Computed maximum zone-centre phonon frequency without LO shift and Debye temperature of crystals of space group P4/mmm

For 17 crystals of space group P4/mmm we compute the maximum zone-centre phonon frequency without LO shift and Debye temperature with PET-MAD-S 1.6 in UPET 0.3.1. The table gives the values.

\begin{tabular}{lrr}
\hline
crystal & max. phonon at Γ, no LO shift (cm⁻¹) & elastic Debye temperature (K) \\
\hline
Na2TiCrO6 & 743.1 & 778.5 \\
YSc2N3 & 621.6 & 763.2 \\
SnPbB12 & 1273.6 & 597.6 \\
KWN2F & 510.3 & 561.5 \\
RbNaMg2F6 & 551.8 & 512.2 \\
Al5AgWMo & 361.9 & 479.7 \\
CaLiMg2 & 307.0 & 354.4 \\
BaAl4Si3 & 378.6 & 305.2 \\
K2PdF4 & 524.5 & 250.8 \\
Rb2ClF & 182.9 & 211.6 \\
SnPbTeS & 100.5 & 196.9 \\
NaAgBr2 & 175.9 & 190.3 \\
In2TeSe & 97.9 & 190.2 \\
CsGeI2F & 141.4 & 179.6 \\
Pt5PbSb & 162.0 & 175.8 \\
LaSc2S4I & 300.2 & 172.2 \\
RbCu4Te3 & 166.8 & 140.6 \\
\hline
\end{tabular}

Crystals with a higher Debye temperature mostly have a higher maximum zone-centre phonon frequency without LO shift as well. SnPbTeS departs from this tendency. Its Debye temperature is higher than that of LaSc2S4I (196.9 K against 172.2 K), but its maximum zone-centre phonon frequency without LO shift is lower (100.5 cm⁻¹ against 300.2 cm⁻¹). Na2TiCrO6 has the highest Debye temperature in the table (778.5 K), and RbCu4Te3 has the lowest Debye temperature (140.6 K).